Take 9 crystals of space group Cm that contain sulfur. Their band gaps, as listed below, were obtained from HSE06@PBE calculations in GPAW 26.7.0. All structures had already been relaxed with r2SCAN+D3(BJ). The values here were calculated on those structures. The mean atomic mass is not a calculated result. It follows directly from the formula.

| crystal | mean atomic mass (u) | band gap (eV) |
|---|---|---|
| Ga5InS6 | 54.65 | 2.37 |
| Al2Ga4Se3S3 | 55.50 | 2.11 |
| Nb2SeS3Br4 | 68.06 | 2.03 |
| InBiS3 | 84.00 | 1.91 |
| W4Se7S | 110.02 | 1.43 |
| Mo4Se7S | 80.72 | 1.29 |
| In4TeSeS2 | 91.25 | 1.20 |
| Ga4Te2SeS | 80.64 | 1.06 |
| Sb4Te4SeS | 110.85 | 0.69 |

Put the band gap next to the mean atomic mass. Where the band gap is larger, the mean atomic mass is mostly lower. Compare W4Se7S with Ga4Te2SeS. The band gap is 1.43 eV for W4Se7S and 1.06 eV for Ga4Te2SeS. The mean atomic mass is 110.02 u for W4Se7S and 80.64 u for Ga4Te2SeS. So here the trend breaks, since the mean atomic mass of W4Se7S is higher. In the table, Ga5InS6 has the largest band gap. That value is 2.37 eV. At the other end sits Sb4Te4SeS, with 0.69 eV. Take the 3 crystals that contain tellurium as one group. Their band gap averages 0.98 eV. Everything else averages 1.86 eV.